Let me start with what is in the table: 15 crystals of three elements and their volume per atom and elastic constant C44, each value from a UPET calculation with PET-MAD-S 1.6+D3(BJ).

\begin{tabular}{lrrr}
\hline
crystal & structure & volume per atom (Å³) & C44 (GPa) \\
\hline
Hf3Si3N8 & R3 & 11.433 & 79 \\
Al2CS & P3m1 & 15.160 & 45 \\
Al7GaP8 & R3m & 20.191 & 43 \\
MgSiO3 & R-3 & 8.666 & 112 \\
GaInSb2 & P-4m2 & 31.374 & 32 \\
Al2TeSe & R3m & 27.911 & 9 \\
AlInS3 & R32 & 19.411 & 37 \\
Zn3Te2Se & I-4m2 & 26.025 & 36 \\
Ga4InAs5 & I-4 & 23.477 & 49 \\
TiSnS4 & I-4 & 25.655 & 20 \\
Zn3HgS4 & P3m1 & 20.736 & 21 \\
GaInS2 & P6\_3mc & 23.805 & 11 \\
AlGa2Sb3 & P3m1 & 28.630 & 24 \\
Si3Ge3N8 & R3 & 10.275 & 116 \\
BiSbI6 & R3 & 41.550 & 6 \\
\hline
\end{tabular}

Broadly, crystals with a higher elastic constant C44 have a smaller volume per atom, though not every pair follows this. One exception is GaInSb2 against GaInS2: GaInSb2 has the higher elastic constant C44 (32 GPa against 11 GPa), yet its volume per atom is larger, 31.374 Å³ against 23.805 Å³. If we look down the volume per atom column, BiSbI6 has the largest volume per atom, 41.550 Å³, while MgSiO3 has the smallest volume per atom, 8.666 Å³. If we take just the 3 crystals that contain silicon, their volume per atom averages 10.125 Å³, against 25.327 Å³ for the other crystals.